Computed minimum direct gap, mean nearest-neighbour distance, electron affinity and surface energy across films with (11-20) faces that contain sulfur

The table below lists the calculated minimum direct gap, mean nearest-neighbour distance, electron affinity and surface energy of 7 films with (11-20) faces that contain sulfur. All values were obtained with PBEsol in VASP.

| crystal | crystal structure | film | minimum direct gap (eV) | mean nearest-neighbour distance (Å) | electron affinity (eV) | surface energy (J/m²) |
|---|---|---|---|---|---|---|
| ZnS(11-20) | wurtzite | 11.3 Å | 2.55 | 2.2794 | 3.6 | 0.5 |
| Be4CdSe2S3(11-20) | R3m | 5.4 Å | 2.35 | 2.1101 | 3.9 | 0.5 |
| MgZn2CdS4(11-20) | R3m | 9.8 Å | 2.27 | 2.3287 | 3.8 | 0.5 |
| Zn4TeS3(11-20) | P3m1 | 5.9 Å | 2.20 | 2.3086 | 3.5 | 0.4 |
| CdS(11-20) | wurtzite | 8.3 Å | 1.87 | 2.4700 | 4.3 | 0.4 |
| Pb2SeS(11-20) | R-3m | 4.3 Å | 1.83 | 2.7272 | 3.2 | 0.3 |
| ZnHgS2(11-20) | R3m | 7.9 Å | 1.39 | 2.3320 | 4.5 | 0.3 |

Of all entries, ZnHgS2(11-20) shows the smallest minimum direct gap, 1.39 eV, and ZnS(11-20) the largest, 2.55 eV. When the crystals are compared pairwise, the one with the larger minimum direct gap mostly has the higher surface energy too.